Below you will find 14 crystals that contain manganese, together with their densities. These numbers were calculated using VASP 6.6.1 and PBEsol. The mean atomic mass is included for comparison. It follows from the formula rather than from the calculations.

```json
[
  {"crystal": "V2MnCuS7", "structure": "C2", "mean atomic mass (u)": 40.44, "density (g/cm³)": 3.46},
  {"crystal": "ZrMn4Al8", "structure": "I4/mmm", "mean atomic mass (u)": 40.53, "density (g/cm³)": 4.86},
  {"crystal": "SrCaTiMnO6", "structure": "Pmmm", "mean atomic mass (u)": 32.65, "density (g/cm³)": 4.91},
  {"crystal": "MgMn2Co", "structure": "F-43m", "mean atomic mass (u)": 48.28, "density (g/cm³)": 6.17},
  {"crystal": "Ba2MnFeO6", "structure": "P4/mmm", "mean atomic mass (u)": 48.14, "density (g/cm³)": 6.68},
  {"crystal": "TiMn2", "structure": "P6_3/mmc", "mean atomic mass (u)": 52.58, "density (g/cm³)": 7.18},
  {"crystal": "MnCoNi2B4", "structure": "Pm", "mean atomic mass (u)": 34.31, "density (g/cm³)": 7.35},
  {"crystal": "Mn3Ga", "structure": "Cu3Au type", "mean atomic mass (u)": 58.63, "density (g/cm³)": 8.48},
  {"crystal": "MnAlPd2", "structure": "I4/mmm", "mean atomic mass (u)": 73.69, "density (g/cm³)": 8.65},
  {"crystal": "MnFe5Ni6", "structure": "P4/mmm", "mean atomic mass (u)": 57.19, "density (g/cm³)": 8.87},
  {"crystal": "Mn2Mo", "structure": "P6_3/mmc", "mean atomic mass (u)": 68.61, "density (g/cm³)": 9.53},
  {"crystal": "Mn3FeNi3Pt", "structure": "P-4m2", "mean atomic mass (u)": 73.98, "density (g/cm³)": 10.29},
  {"crystal": "MnFeNi9Pt", "structure": "P3m1", "mean atomic mass (u)": 69.51, "density (g/cm³)": 10.42},
  {"crystal": "Mn2PdPt", "structure": "C2/m", "mean atomic mass (u)": 102.84, "density (g/cm³)": 11.83}
]
```

The density ranges from 3.46 g/cm³ for V2MnCuS7 up to 11.83 g/cm³ for Mn2PdPt. The density and the mean atomic mass tend to rise together in this table, although not without exception. Compare MnCoNi2B4 with MgMn2Co. Although MnCoNi2B4 has the higher density of the two (7.35 g/cm³ and 6.17 g/cm³), its mean atomic mass of 34.31 u is lower than the 48.28 u of MgMn2Co. The volume per atom explains this result. For MgMn2Co it is 13.00 Å³, and for MnCoNi2B4 it is 7.75 Å³. As density is mean atomic mass divided by volume per atom, the roomier packing of MgMn2Co makes it the less dense crystal, despite its heavier atoms. SrCaTiMnO6 and V2MnCuS7 form another exception: SrCaTiMnO6 has the higher density (4.91 g/cm³ against 3.46 g/cm³), yet its mean atomic mass of 32.65 u is lower than that of V2MnCuS7, which is 40.44 u. Although the atoms in V2MnCuS7 are heavier than those in SrCaTiMnO6, V2MnCuS7 is less dense. This is because each atom has more room, 19.40 Å³ compared with 11.04 Å³, and density is mean atomic mass divided by volume per atom. The mean density is 10.85 g/cm³ for the 3 crystals that contain platinum, and 6.92 g/cm³ for those that do not.